Below are 10 crystals of space group R-3m that contain silver with their formation energy and band gap, as calculated in ABINIT 10.8.3 with PBEsol. The mean atomic mass in the table comes straight from the formula, not from the calculations.

| crystal | mean atomic mass (u) | formation energy (eV/atom) | band gap (eV) |
|---|---|---|---|
| Al5Ag2 | 50.09 | −0.037 | 0.000 |
| LiAgH2 | 29.21 | −0.072 | 0.174 |
| Ag3Au | 130.15 | −0.025 | 0.000 |
| ScAgO2 | 46.21 | −2.330 | 2.182 |
| NbAg | 100.39 | 0.268 | 0.000 |
| AgSbTe2 | 121.21 | −0.080 | 0.000 |
| LuAgS2 | 86.74 | −1.282 | 1.838 |
| Cu3AgO2 | 55.08 | −0.318 | 0.684 |
| AlAg | 67.43 | −0.074 | 0.000 |
| LiAgCl2 | 46.43 | −1.139 | 2.447 |

There is a rough trend that the band gap is smaller where the formation energy is higher. LiAgH2 and AgSbTe2 go the other way. Although the formation energy of LiAgH2 (−0.072 eV/atom) is higher than that of AgSbTe2 (−0.080 eV/atom), the band gap of LiAgH2 (0.174 eV) is larger than that of AgSbTe2 (0.000 eV).

Keep in mind that PBEsol tends to give band gaps smaller than the measured values.